In the table, calculated values of the density of states near the Fermi level and work function are given for 6 films that contain phosphorus. The calculations were performed with GPAW at the revPBE level. The calculations were based on structures relaxed in advance with PBEsol.

\begin{tabular}{lrrrr}
\hline
crystal & crystal structure & film & DOS within 0.2 eV of the Fermi level (states/eV per atom) & work function (eV) \\
\hline
Ta2BP(11-20) & – & 8 Å, B at the surface & 0.55 & 4.3 \\
TaNbAsP(100) & Imm2 & 10.1 Å & 0.49 & 4.6 \\
Ta10Ga2B3P5(11-20) & – & 8 Å, Ga at the surface & 0.63 & 4.6 \\
MoP2(010) & Cmc2\_1 & 11.2 Å & 0.25 & 4.7 \\
CdSiP2(11-20) & R3m & 5.9 Å & 0.47 & 5.1 \\
CoP(001) & Pnma & 5.5 Å & 0.67 & 5.1 \\
\hline
\end{tabular}

Within this table, the work function shows no recognisable trend with the density of states near the Fermi level. The density of states near the Fermi level ranges from 0.25 states/eV per atom for MoP2(010) to 0.67 states/eV per atom for CoP(001).